Here we look at 13 point defects in crystals that contain oxygen. Their maximum atomic spin moment and maximum gap near the Fermi level were calculated with rev-vdW-DF2, using VASP 6.6.1, and are given in the table. Before these calculations, the crystal structures had been relaxed with PBEsol.

| crystal | crystal structure | defect | max. spin moment of an atom (μB) | max. gap near the Fermi level (eV) |
|---|---|---|---|---|
| Si2N2O | Cmc2_1 | H interstitial, cell of 41 atoms | 0.36 | 2.5 |
| LaSc2RuO6 | R3 | 25% Zr | 0.53 | 1.5 |
| GeSn3O8 | Cmmm | Sn vacancy (site 2 of 2), cell of 23 atoms | 0.47 | 1.3 |
| BaZrO3 | cubic perovskite | 16.7% N | 0.52 | 1.8 |
| Sr2NiMoO6 | I4/m | In-doped, cell of 40 atoms | 1.44 | 0.5 |
| TiMnO3 | R3c | Ag-doped, cell of 40 atoms | 4.15 | 0.6 |
| TeSO6 | R-3 | Nb-doped, cell of 32 atoms | 0.06 | 1.5 |
| MgSiO3 | C2/m | 25% Al | 0.40 | 4.6 |
| GaIn3O6 | R3 | F interstitial, cell of 41 atoms | 0.13 | 1.3 |
| Zn3CdSn2O8 | Pm | Zn vacancy (site 1 of 3), cell of 27 atoms | 0.00 | 1.2 |
| ZrHfGeSnO8 | I-4 | H interstitial, cell of 25 atoms | 0.29 | 1.1 |
| HfO2 | P2_1/c | Cu-doped, cell of 24 atoms | 0.37 | 3.6 |
| NaScO2 | R-3m | Sc vacancy, cell of 27 atoms | 0.30 | 4.3 |

Looking at the maximum gap near the Fermi level, the two ends are MgSiO3 with 25% Al (4.6 eV) and In-doped Sr2NiMoO6 (0.5 eV). Knowing the maximum atomic spin moment of a crystal in this table does not tell us much about its maximum gap near the Fermi level.